### Ionisation energy and band gap of films with (001) faces

For 6 films with (001) faces, the ionisation energy and band gap were obtained from PBE+D3(BJ) calculations carried out in CP2K 2026.2, and the results are compiled below. The crystal structures had been relaxed beforehand with PBE.

```
crystal       crystal structure    film  ionisation energy (eV)  band gap (eV)
Rb5H4Cl(001)             I4/mmm  12.4 Å                    3.59            2.8
Mg2ZnO3(001)               Immm  18.1 Å                    4.40            1.5
KSbS2(001)                 C2/c  11.9 Å                    4.86            1.4
CsGaS2(001)                C2/c   8.3 Å                    5.21            2.6
MgSiO3(001)                C2/m  16.7 Å                    6.14            2.5
MgGeO3(001)                C2/c   5.1 Å                    6.43            2.6
```

With 2.8 eV, the band gap of Rb5H4Cl(001) is the largest in the set. The smallest band gap, 1.4 eV, is calculated for KSbS2(001). Within this table, the band gap shows no systematic dependence on the ionisation energy.